**Density of states near the Fermi level and mean nearest-neighbour distance of crystals that contain sulfur**

This table holds the density of states near the Fermi level and mean nearest-neighbour distance that I calculated for 6 crystals that contain sulfur. The calculations were done with revPBE in SIESTA 5.4.2.

<table>
<tr><th>crystal</th><th>structure</th><th>DOS within 0.2 eV of the Fermi level (states/eV per atom)</th><th>mean nearest-neighbour distance (Å)</th></tr>
<tr><td>TaNbS5</td><td>I4mm</td><td>0.46</td><td>2.3364</td></tr>
<tr><td>CuS2</td><td>Pnnm</td><td>0.47</td><td>2.2007</td></tr>
<tr><td>Al4TeSe2S</td><td>Cm</td><td>0.05</td><td>2.5339</td></tr>
<tr><td>Co2NiS4</td><td>C2/m</td><td>0.66</td><td>2.2709</td></tr>
<tr><td>SrNiSO</td><td>Pmmm</td><td>0.73</td><td>2.2870</td></tr>
<tr><td>Cd3SiS</td><td>P3m1</td><td>0.42</td><td>2.7932</td></tr>
</table>

The largest mean nearest-neighbour distance in the table belongs to Cd3SiS (2.7932 Å), the smallest to CuS2 (2.2007 Å). As a rule, the mean nearest-neighbour distance is smaller where the density of states near the Fermi level is higher, though not in every case. This does not hold for SrNiSO and CuS2. Although SrNiSO has the higher density of states near the Fermi level (0.73 states/eV per atom against 0.47 states/eV per atom), its mean nearest-neighbour distance of 2.2870 Å is larger than that of CuS2, 2.2007 Å.